Here we compare 10 crystals of space group Imm2 in terms of their maximum zone-centre phonon frequency without LO shift, longitudinal speed of sound and formation energy. The values were computed with PET-MAD-S 1.6, using UPET 0.3.1.

| crystal | max. phonon at Γ, no LO shift (cm⁻¹) | longitudinal speed of sound (km/s) | formation energy (eV/atom) |
|---|---|---|---|
| CaGe6N8 | 900.3 | 5.958 | -0.3211 |
| Hf3Ge3N8 | 887.8 | 5.928 | -0.8572 |
| GaB2P3 | 728.2 | 8.575 | -0.3609 |
| Al2Ga3As3N2 | 698.0 | 5.918 | -0.4417 |
| HfTi2CN2 | 640.1 | 7.451 | -1.7026 |
| YScInN3 | 536.9 | 7.216 | -1.3642 |
| Al2Ga3Sb3P2 | 420.2 | 4.846 | -0.3204 |
| Ge9Sn | 280.3 | 4.398 | 0.0198 |
| PdPtBr8 | 251.7 | 2.540 | -0.3753 |
| GeSn5Pb4 | 198.0 | 2.983 | 0.1221 |

The maximum zone-centre phonon frequency without LO shift spans a range from 198.0 cm⁻¹ for GeSn5Pb4 to 900.3 cm⁻¹ for CaGe6N8. The maximum zone-centre phonon frequency without LO shift and the longitudinal speed of sound broadly go together: where the maximum zone-centre phonon frequency without LO shift is higher, the longitudinal speed of sound is usually higher as well. The tendency breaks down for Hf3Ge3N8 and HfTi2CN2: Hf3Ge3N8 has the higher maximum zone-centre phonon frequency without LO shift of the two (887.8 cm⁻¹ against 640.1 cm⁻¹), yet its longitudinal speed of sound (5.928 km/s) is lower than that of HfTi2CN2 (7.451 km/s). For the 5 crystals that contain nitrogen, the maximum zone-centre phonon frequency without LO shift averages 732.6 cm⁻¹. The other crystals in the table average 375.7 cm⁻¹.